Comparison of films with (100) faces that contain oxygen by calculated surface energy, mean nearest-neighbour distance and ionisation energy

Calculations with LDA in the unnamed code were carried out for 12 films with (100) faces that contain oxygen. The resulting surface energy, mean nearest-neighbour distance and ionisation energy are summarized in the table.

```
crystal,crystal structure,film,surface energy (J/m²),mean nearest-neighbour distance (Å),ionisation energy (eV)
CeO2(100),I4_1/amd,8.5 Å,0.822,2.13,5.512
ZrTi3O8(100),Cmmm,9.7 Å,1.130,1.88,7.616
SiGeN2O(100),P2_1,19.1 Å,1.918,1.68,7.026
Sr2ZrTiO6(100),I4/m,5.6 Å,1.187,1.99,5.726
MnO2(100),Pnma,4.5 Å,1.234,1.78,6.532
TiO2(100),C2/m,11.5 Å,0.954,1.83,7.818
BaBiClO2(100),Cmcm,5.8 Å,0.882,2.39,6.454
Sr2HfSnO6(100),I4/m,5.6 Å,1.300,2.06,5.702
HfO2(100),P4_2/nmc,8.9 Å,1.821,2.03,5.419
SiO2(100),rutile,8.4 Å,1.637,1.72,8.912
YBiTeO2(100),I4mm,7.8 Å,0.917,2.33,4.150
SrLaCuO4(100),I4mm,3.8 Å,1.124,2.07,4.617
```

An inverse relation between mean nearest-neighbour distance and ionisation energy is seen: the crystals with a larger mean nearest-neighbour distance mostly show a lower ionisation energy. The tendency does not hold for BaBiClO2(100) and HfO2(100). With a mean nearest-neighbour distance of 2.39 Å, BaBiClO2(100) exceeds HfO2(100) (2.03 Å), but its ionisation energy, 6.454 eV, is higher than that of HfO2(100), 5.419 eV. The mean nearest-neighbour distance is largest for BaBiClO2(100) (2.39 Å) and smallest for SiGeN2O(100) (1.68 Å).